I ran PBEsol calculations in the unnamed code for 10 crystals that contain magnesium, and the table gives the resulting bulk modulus and mean nearest-neighbour distance.

```
crystal	structure	bulk modulus (GPa)	mean nearest-neighbour distance (Å)
MgBeGe2As4	I-4	64.9	2.35
MgPd	CsCl type	103.8	2.72
MgHg3SO3	P3m1	81.2	2.20
Mg4SiSn3N8	P3m1	129.7	1.94
MgZn3O4	P-43m	138.1	1.97
MgZrAl2O6	P4/mmm	209.8	1.95
CaMgSe2	C2/m	44.4	2.67
Mg2CdO3	P2_1/m	149.5	2.13
YMgGe	P6_3/mmc	69.0	2.83
Mg2Zn4Te3S3	Cm	53.4	2.43
```

The largest mean nearest-neighbour distance in the table belongs to YMgGe (2.83 Å), and the smallest to Mg4SiSn3N8 (1.94 Å). As a rule, though not without exceptions, a larger mean nearest-neighbour distance goes together with a lower bulk modulus in this table. An exception is MgPd: its mean nearest-neighbour distance (2.72 Å) is larger than that of MgBeGe2As4 (2.35 Å), yet its bulk modulus (103.8 GPa) is higher than that of MgBeGe2As4 (64.9 GPa). Although the mean nearest-neighbour distance is almost identical for MgZn3O4 (1.97 Å) and MgZrAl2O6 (1.95 Å), the bulk modulus differs markedly: 138.1 GPa against 209.8 GPa.